# Table of shear modulus, elastic constant C11 and volume per atom: crystals of space group I4mm

Below are calculated values of the shear modulus, elastic constant C11 and volume per atom for 11 crystals of space group I4mm. The method throughout was MACE-MPA-0, run in MACE 0.3.16.

| crystal | shear modulus (GPa) | C11 (GPa) | volume per atom (Å³) |
|---|---|---|---|
| BaSr2CaSb2O | 21.9 | 72.29 | 31.4 |
| EuGaRu2As | 47.7 | 148.53 | 19.0 |
| ZrNbWN3 | 106.5 | 513.58 | 11.4 |
| WSiGe | 149.7 | 388.07 | 14.4 |
| Pt3IrSi4 | 68.3 | 286.50 | 14.3 |
| PdPt3Si4 | 68.8 | 264.99 | 14.3 |
| Zr2VCN2 | 133.7 | 415.46 | 11.6 |
| CoNiMo | 68.2 | 314.42 | 12.5 |
| LaInRh2Pb | 12.6 | 84.70 | 23.6 |
| Pt4SiGe3 | 42.0 | 225.98 | 15.8 |
| SmCuBiO4 | 47.6 | 225.86 | 14.0 |

Volume per atom runs from 11.4 Å³ for ZrNbWN3 up to 31.4 Å³ for BaSr2CaSb2O. There is a general tendency in the table for a larger volume per atom to go with a lower elastic constant C11, although it does not hold for every pair. It does not hold for WSiGe against SmCuBiO4: volume per atom 14.4 Å³ against 14.0 Å³, but elastic constant C11 388.07 GPa against 225.86 GPa, so the elastic constant C11 of WSiGe is higher.

These results do not establish that each crystal can be made. Some have only ever been proposed on paper.